The calculations used PBEsol as implemented in Quantum ESPRESSO. They were carried out for 9 crystals that contain sulfur. The table gives the resulting volume per atom and minimum optical phonon frequency.

```
crystal           volume per atom (Å³)  min. optical phonon at Γ (cm⁻¹)
CaS2 (Immm)                      22.52                           120.47
SrS2 (Immm)                      25.52                           114.68
CaAl2S4 (I-4)                    21.99                           112.71
BaS2 (Immm)                      29.20                            95.89
AlAuS2 (R-3m)                    19.06                            86.97
InTlSeS (R3m)                    24.78                            45.16
Au3AsS3 (R3c)                    20.56                            28.12
Cd3TeSeS (P3m1)                  29.00                            26.61
CdHg3TeS3 (P3m1)                 27.46                            15.11
```

A crystal's volume per atom gives no clear hint of its minimum optical phonon frequency in this set. The minimum optical phonon frequency ranges from 15.11 cm⁻¹ for CdHg3TeS3 to 120.47 cm⁻¹ for CaS2.